Listed here are 17 crystals of space group Pbam that contain oxygen with their maximum atomic spin moment and formation energy. The values were calculated with PBE+U, using VASP.

<table>
<tr><th>crystal</th><th>max. spin moment of an atom (μB)</th><th>formation energy (eV/atom)</th></tr>
<tr><td>Gd2Mn2O5</td><td>6.8</td><td>-2.88</td></tr>
<tr><td>Y2Al2Co2O9</td><td>2.9</td><td>-2.79</td></tr>
<tr><td>KCrOF3</td><td>2.2</td><td>-2.65</td></tr>
<tr><td>V2Al2In2O9</td><td>1.0</td><td>-2.51</td></tr>
<tr><td>Cr2Al2Bi2O9</td><td>2.9</td><td>-2.50</td></tr>
<tr><td>RbMnOF3</td><td>3.7</td><td>-2.45</td></tr>
<tr><td>Eu2In2O5</td><td>6.7</td><td>-2.43</td></tr>
<tr><td>V4Bi2O9</td><td>1.9</td><td>-2.20</td></tr>
<tr><td>Cr2Ga2Sb2O9</td><td>2.9</td><td>-2.14</td></tr>
<tr><td>Al2Co2Bi2O9</td><td>0.0</td><td>-2.12</td></tr>
<tr><td>V2In2Sb2O9</td><td>1.9</td><td>-2.05</td></tr>
<tr><td>Mn2Ga2Sb2O9</td><td>3.8</td><td>-2.00</td></tr>
<tr><td>Ga2Fe2Bi2O9</td><td>4.3</td><td>-1.88</td></tr>
<tr><td>Mn2Cr2Bi2O9</td><td>4.5</td><td>-1.86</td></tr>
<tr><td>Ga2Ni2Sb2O9</td><td>1.6</td><td>-1.65</td></tr>
<tr><td>In2Fe4O9</td><td>4.3</td><td>-1.54</td></tr>
<tr><td>Ga2Tl2Co2O9</td><td>0.0</td><td>-1.44</td></tr>
</table>

No crystal in the table exceeds the formation energy of Ga2Tl2Co2O9, which is -1.44 eV/atom, and none falls below that of Gd2Mn2O5, which is -2.88 eV/atom. No consistent connection between the maximum atomic spin moment and the formation energy can be seen among these crystals. The 5 crystals that contain gallium have a mean formation energy of -1.82 eV/atom, against -2.33 eV/atom for the others.